Crystals of space group Pm-3n that contain platinum: calculated formation energy and volume per atom

This table reports calculated formation energy and volume per atom for 6 crystals of space group Pm-3n that contain platinum. The calculations used PBE in VASP. The mean atomic mass is not a result of the calculations but follows directly from the chemical formula.

| crystal | mean atomic mass (u) | formation energy (eV/atom) | volume per atom (Å³) |
|---|---|---|---|
| CaPt3O4 | 86 | -1.077 | 12.58 |
| SrPt3O4 | 92 | -1.048 | 13.03 |
| Ti3Pt | 85 | -0.648 | 16.00 |
| V3Pt | 87 | -0.438 | 13.92 |
| Nb3Pt | 118 | -0.418 | 17.40 |
| PtMo3 | 121 | -0.109 | 15.72 |

With 17.40 Å³, Nb3Pt shows the largest volume per atom of the crystals listed, whereas CaPt3O4 shows the smallest volume per atom, 12.58 Å³. A higher formation energy generally goes with a larger volume per atom in this set. V3Pt and Ti3Pt run counter to this trend. The formation energy is -0.438 eV/atom for V3Pt and -0.648 eV/atom for Ti3Pt, whereas the volume per atom is 13.92 Å³ and 16.00 Å³, so that the volume per atom of V3Pt is smaller despite its higher formation energy.